**Calculated distance to the site's neighbours and maximum gap near the Fermi level of silicon-doped crystals**

Listed: distance to the site's neighbours and maximum gap near the Fermi level of 10 silicon-doped crystals. All values were calculated with PBEsol in GPAW 26.7.0.

| crystal | crystal structure | defect | mean distance to neighbours (Å) | max. gap near the Fermi level (eV) |
|---|---|---|---|---|
| Al4GaSb2As3 | Imm2 | Si-doped, cell of 30 atoms | 2.4844 | 0.5 |
| AlGa5As6 | Pm | Si-doped, cell of 24 atoms | 2.4210 | 0.4 |
| Al2InAsP2 | P3m1 | Si-doped, cell of 24 atoms | 2.4176 | 0.7 |
| GaAs | wurtzite | Si-doped, cell of 36 atoms | 2.4118 | 0.3 |
| Al3Ga2As5 | R3m | Si-doped, cell of 30 atoms | 2.3990 | 0.6 |
| CuBS2 | I-42d | Si-doped, cell of 32 atoms | 2.1609 | 1.5 |
| MgZnGe2O6 | R3 | Si-doped, cell of 40 atoms | 1.8214 | 3.1 |
| Al2CS | P3m1 | Si-doped, cell of 36 atoms | 1.7926 | 1.6 |
| GePbB2O6 | R-3 | Si-doped, cell of 40 atoms | 1.7077 | 2.2 |
| BPO4 | I-4 | Si-doped, cell of 30 atoms | 1.6303 | 6.9 |

Where the maximum gap near the Fermi level is larger, the distance to the site's neighbours is mostly smaller. An exception is Si-doped Al4GaSb2As3: its maximum gap near the Fermi level is larger than that of Si-doped GaAs (0.5 eV against 0.3 eV), yet its distance to the site's neighbours is larger (2.4844 Å against 2.4118 Å). The largest maximum gap near the Fermi level in the table is found for Si-doped BPO4 (6.9 eV), the smallest for Si-doped GaAs (0.3 eV).